## Worked example with point defects in crystals that contain indium: density of states near the Fermi level and maximum atomic spin moment

In this example, the unnamed code and PBEsol were used to calculate the density of states near the Fermi level and maximum atomic spin moment for 9 point defects in crystals that contain indium, and the results are collected in the table below.

```
crystal     crystal structure                                       defect  DOS within 0.4 eV of the Fermi level (states/eV per atom)  max. spin moment of an atom (μB)
InP                 rock salt                                       25% Fe                                                        0.7                              1.99
In3Ag                P6_3/mmc                   Mn-doped, cell of 24 atoms                                                        0.5                              3.65
Ti5In2CoN2             I4/mmm                                       20% Zr                                                        0.9                              0.63
In                     I4/mmm    close pair of V dopants, cell of 32 atoms                                                        0.5                              2.52
Cr4InCuSe8              F-43m                   Cl-doped, cell of 28 atoms                                                        0.3                              2.98
In2CuO4                spinel                   Ge-doped, cell of 28 atoms                                                        0.5                              0.51
InNi3              Cu3Au type                   Al-doped, cell of 32 atoms                                                        1.1                              0.28
In2CoAu2                 P3m1  middle pair of Cu dopants, cell of 30 atoms                                                        0.8                              1.03
InNi                CsCl type                                       25% Co                                                        0.6                              0.92
```

Next, compare maximum atomic spin moment and density of states near the Fermi level. In this table, a larger maximum atomic spin moment usually goes along with a lower density of states near the Fermi level. Looking closely, InP with 25% Fe and Ge-doped In2CuO4 do not fit the pattern. The maximum atomic spin moment is 1.99 μB for InP with 25% Fe and 0.51 μB for Ge-doped In2CuO4, while the density of states near the Fermi level is 0.7 states/eV per atom for InP with 25% Fe and 0.5 states/eV per atom for Ge-doped In2CuO4, so the density of states near the Fermi level of InP with 25% Fe is higher. Looking down the column, Al-doped InNi3 has the highest density of states near the Fermi level in the table (1.1 states/eV per atom), while Cl-doped Cr4InCuSe8 has the lowest (0.3 states/eV per atom).